Table of maximum atomic spin moment and density of states near the Fermi level for point defects in crystals that contain nickel

For 9 point defects in crystals that contain nickel we computed the maximum atomic spin moment and density of states near the Fermi level with WC in FLEUR, and the results are collected in the table. The crystal structures were relaxed beforehand with PBEsol, a different method from the one used for these values.

| crystal | crystal structure | defect | max. spin moment of an atom (μB) | DOS within 0.4 eV of the Fermi level (states/eV per atom) |
|---|---|---|---|---|
| TaNi5 | F-43m | Fe-doped, cell of 24 atoms | 2.59 | 0.933 |
| MnNi2Sn | Heusler | 25% In | 3.45 | 0.663 |
| Fe6Co5Ni | Pmmm | 16.7% Cu | 2.73 | 0.780 |
| Ni | fcc | Au-doped, cell of 27 atoms | 0.68 | 1.501 |
| FeNi3 | Cu3Au type | Ru-doped, cell of 32 atoms | 2.83 | 0.936 |
| MnAlNi2 | Heusler | 25% Cr | 3.13 | 0.796 |
| Ti3Ni13 | P-6m2 | 16.7% V | 0.44 | 1.096 |
| NbAlNi2 | Heusler | Mn-doped, cell of 32 atoms | 3.36 | 0.721 |
| Cr3NiSb4 | P-3m1 | 25% As | 2.54 | 0.707 |

Most crystals with a higher density of states near the Fermi level show a smaller maximum atomic spin moment, but this holds as a tendency rather than a rule. The tendency does not hold for Ru-doped FeNi3 and Cr3NiSb4 with 25% As. The density of states near the Fermi level of Ru-doped FeNi3 is higher, 0.936 states/eV per atom compared with 0.707 states/eV per atom, but its maximum atomic spin moment, 2.83 μB, is larger than that of Cr3NiSb4 with 25% As, 2.54 μB. Among these crystals, MnNi2Sn with 25% In has the lowest density of states near the Fermi level, 0.663 states/eV per atom, while Au-doped Ni has the highest density of states near the Fermi level, 1.501 states/eV per atom.